Worked example: the density of states near the Fermi level and defect formation energy of helium interstitials

In this example we consider 14 helium interstitials. For each of them the density of states near the Fermi level and defect formation energy were calculated at the r2SCAN level using VASP, and the results are collected in the following table.

| crystal | crystal structure | defect | DOS within 0.4 eV of the Fermi level (states/eV per atom) | defect formation energy (eV) |
|---|---|---|---|---|
| NiB | Cmcm | He interstitial, cell of 25 atoms | 0.29 | 6.0 |
| Rh | fcc | He interstitial, cell of 28 atoms | 1.33 | 5.2 |
| MoN | P6_3mc | He interstitial, cell of 33 atoms | 0.32 | 4.4 |
| ZrHfCN | R3m | He interstitial, cell of 29 atoms | 0.23 | 4.0 |
| TiOsP | P-62m | He interstitial, cell of 28 atoms | 0.45 | 3.2 |
| TiNbAlC | P-6m2 | He interstitial, cell of 33 atoms | 0.33 | 3.1 |
| ThLuAl6 | P-6m2 | He interstitial, cell of 25 atoms | 0.34 | 3.1 |
| AgPd2Sn | P4/mmm | He interstitial, cell of 33 atoms | 0.44 | 2.8 |
| Sc4Ir7Si6 | Im-3m | He interstitial, cell of 35 atoms | 0.37 | 2.7 |
| ThAu2 | P6/mmm | He interstitial, cell of 37 atoms | 0.62 | 2.1 |
| Sc2BC2 | I4/mmm | He interstitial, cell of 26 atoms | 0.31 | 2.0 |
| Si5C | P2/m | He interstitial, cell of 25 atoms | 0.08 | 1.3 |
| Ge5C | P3m1 | He interstitial, cell of 25 atoms | 0.09 | 0.9 |
| Nb3S4 | P6_3/m | He interstitial, cell of 29 atoms | 0.40 | 0.0 |

Of the crystals in the table, the He interstitial in NiB has the highest defect formation energy, 6.0 eV, and the He interstitial in Nb3S4 has the lowest, 0.0 eV. For the crystals listed, defect formation energy and density of states near the Fermi level appear to be unrelated.

Each defect is neutral, and its energy is taken relative to the pure elements, with which atoms are exchanged.